For 9 films with (100) faces, the table gives the minimum direct gap and electron affinity. The values come from calculations with PBEsol, carried out in SIESTA 5.4.2. A separate relaxation with PBE supplied the crystal structures.

```
crystal,crystal structure,film,minimum direct gap (eV),electron affinity (eV)
AlGaWO6(100),P-42_1m,9.2 Å,1.3,6.2
SiGeO4(100),P-42_1m,6.5 Å,2.7,5.6
MgBe2Pb2S5(100),C2/m,19.3 Å,0.9,5.0
In5AsP4(100),Imm2,6.4 Å,0.9,4.4
AlGaO3(100),C2/m,17.7 Å,2.9,4.1
TaNbO5(100),Pmn2_1,7.7 Å,2.8,4.1
Si3Ge(100),C2,"10.1 Å, H-capped",0.3,3.9
GeSn(100),Pmm2,"6.6 Å, H-capped",0.9,3.6
CdPb2As2(100),Cmc2_1,4.5 Å,1.0,3.0
```

The electron affinity is largest for AlGaWO6(100) (6.2 eV). It is smallest for CdPb2As2(100) (3.0 eV). Sorting the crystals by minimum direct gap leaves their electron affinities without a recognizable pattern. For the 4 crystals that contain oxygen, the mean electron affinity is 5.0 eV. It is 4.0 eV for all other crystals.